Below we give the formation energies for 13 crystals of space group P-6m2, as calculated with PBEsol in Quantum ESPRESSO 7.5. We obtain the mean atomic mass from the chemical formula, not from the calculations.

```
crystal      mean atomic mass (u)  formation energy (eV/atom)
ZrNbN2                      53.04                     -1.6172
Cu2BrN                      55.25                      0.6268
FeCo4Ni3                    58.46                     -0.0082
Zr2Hf2CN3                   74.18                     -1.3226
ScTaMn4                     74.28                     -0.2194
Cu2TeSe                     83.42                      0.0141
CsLaTi2Se6                  84.14                     -1.2681
ZnPbS2                      84.17                     -0.2919
InFe2Sb                     87.07                      0.0454
NiRu2Mo                     89.20                      0.1310
Ta6AlSiC4                   99.07                     -0.6338
ZrCo6Si2Pb4                102.29                      0.1188
CuAuSn2                    124.48                     -0.1459
```

Of all entries, Cu2BrN shows the highest formation energy, at 0.6268 eV/atom, while ZrNbN2 shows the lowest formation energy, at -1.6172 eV/atom. We find no clear trend linking the formation energy to the mean atomic mass across these crystals. We split the table into the 3 crystals that contain zirconium and the others. Their mean formation energy is -0.9403 eV/atom and -0.1750 eV/atom, respectively.